This table gathers calculated band gap and formation energy for 11 crystals of space group Cc. The calculations were done in GPAW 26.7.0 with PBE. Unlike the other columns, the mean atomic mass is not calculated here but taken from the formula.

```
crystal	band gap (eV)	formation energy (eV/atom)	mean atomic mass (u)
BiSbTe3	0.246	-0.067	143
InSbTe3	0.714	-0.133	124
In3Sb2As	0.000	-0.163	110
W2CO	0.000	-0.269	99
Zn3BeTe4	1.598	-0.427	89
ScSbTe3	0.556	-0.524	110
PdPtSi2	0.000	-0.592	89
SnCO4	1.683	-1.194	32
Ti2N2O	1.474	-1.791	28
SiGe3O8	1.857	-1.815	31
HfCO4	4.312	-2.107	42
```

On the whole, the band gap goes down as the formation energy goes up: where the formation energy is higher, the band gap tends to be smaller. Not every pair fits. InSbTe3 has a formation energy of -0.133 eV/atom and PdPtSi2 one of -0.592 eV/atom, so the formation energy of InSbTe3 is higher, but the band gap of InSbTe3 is larger: 0.714 eV, compared with 0.000 eV for PdPtSi2. A similar exception appears for BiSbTe3 and In3Sb2As. Here the formation energy of BiSbTe3 is higher, -0.067 eV/atom against -0.163 eV/atom for In3Sb2As, but the band gap of BiSbTe3 is larger: 0.246 eV compared with 0.000 eV. Averaged over the 5 crystals that contain oxygen, the band gap is 1.865 eV. For the rest it is 0.519 eV.